### Gap between filled and empty levels and maximum atomic spin moment of point defects in crystals that contain chlorine

This table reports the gap between filled and empty levels and maximum atomic spin moment of 13 point defects in crystals that contain chlorine, calculated with PBE0@PBE using GPAW. All crystal structures were relaxed beforehand with PBEsol.

```
crystal    crystal structure                                                               defect  gap between filled and empty levels (eV)  max. spin moment of an atom (μB)
Mg3H2Cl4              I4/mmm                           Mg vacancy (6-fold site), cell of 35 atoms                                       3.9                              0.24
Sr2CN2Cl2               C2/m                                                                25% S                                       2.8                              0.13
NaCl                    Immm  S-doped, +0.75% biaxial strain in the (110) plane, cell of 32 atoms                                       2.6                              0.43
RbCl                    Cmmm  Se-doped, −1.2% biaxial strain in the (110) plane, cell of 32 atoms                                       2.4                              0.34
Li6ZnCl8               Fm-3m                                    Cl interstitial, cell of 31 atoms                                       2.4                              0.26
Ba2BrClF2               P4mm                                           Se-doped, cell of 24 atoms                                       2.3                              0.34
ZnCl2                  I-42d                                           Au-doped, cell of 30 atoms                                       2.2                              0.42
Sr2H2BrCl               P4mm                                          H vacancy, cell of 23 atoms                                       2.2                              0.04
LiCl                    Immm  Se-doped, +1.6% biaxial strain in the (110) plane, cell of 32 atoms                                       2.2                              0.33
NaClO4                  Cmcm                                         Cl vacancy, cell of 35 atoms                                       2.1                              0.50
AlGaCl6                    –                                    Pb-doped, sheet, cell of 32 atoms                                       1.5                              0.20
Mg2NCl                  R-3m                                         Mg vacancy, cell of 27 atoms                                       1.3                              0.16
Mg4AsCl5               P-62m                                            S-doped, cell of 30 atoms                                       1.0                              0.19
```

No clear relation between the maximum atomic spin moment and the gap between filled and empty levels is apparent in this table. With 3.9 eV, the Mg vacancy in Mg3H2Cl4 shows the largest gap between filled and empty levels in the table, while the smallest gap between filled and empty levels, 1.0 eV, belongs to S-doped Mg4AsCl5.